Crystals that contain bromine compared by band gaps

Calculated values of band gaps are tabulated for 9 crystals that contain bromine. The method is LDA and the program GPAW 26.7.0. Before these calculations, the structures were relaxed with rev-vdW-DF2. The mean atomic mass column is obtained from the formula, not from the calculations.

| crystal | band gap (eV) | mean atomic mass (u) |
|---|---|---|
| ZnCdPBr (R3m) | 0.000 | 72.17 |
| Cr2PIBr2 (Pmm2) | 0.000 | 70.28 |
| Ga2SbBr (P-6m2) | 0.000 | 85.28 |
| Mn2PBr (P3m1) | 0.000 | 55.19 |
| TiMnIr2Br12 (C2) | 0.377 | 90.38 |
| CoBr3 (P6_3/mcm) | 0.557 | 74.66 |
| PbBr2 (P6_3mc) | 2.275 | 122.34 |
| BiBr3 (P2_1/c) | 2.491 | 112.17 |
| CdPbBr4 (P2/m) | 2.599 | 106.54 |

The 3 crystals that contain phosphorus have a mean band gap of 0.000 eV. The others average 1.383 eV. Where the mean atomic mass is higher, the band gap is mostly larger too. PbBr2 and CdPbBr4 go against this: PbBr2 has the higher mean atomic mass (122.34 u against 106.54 u), yet its band gap is smaller (2.275 eV against 2.599 eV).